This table covers 9 crystals of space group Pm-3m. The columns give densities, calculated with PBEsol+D4 in VASP. The column for mean atomic mass is not a result of the calculations. It is taken from the formula.

```
crystal   mean atomic mass (u)  density (g/cm³)
Au                      196.97             17.1
Hf                      178.49             12.6
Sb                      121.76              7.2
As                       74.92              6.5
Ga                       69.72              6.4
Ce3CoBr3                102.72              6.4
Se                       78.97              6.2
Sr3SnO                   79.51              5.1
K                        39.10              0.9
```

A higher density mostly goes with a higher mean atomic mass. Ga and Sr3SnO break the trend. The density is higher for Ga (6.4 g/cm³) than for Sr3SnO (5.1 g/cm³). The mean atomic mass is lower for Ga (69.72 u) than for Sr3SnO (79.51 u). Density is mean atomic mass divided by volume per atom. For Sr3SnO the mean atomic mass is higher than for Ga. But the volume per atom is 26.1 Å³ against 18.1 Å³. The larger volume makes Sr3SnO the less dense crystal. Au has the highest density in the table, 17.1 g/cm³. The lowest density belongs to K, with 0.9 g/cm³.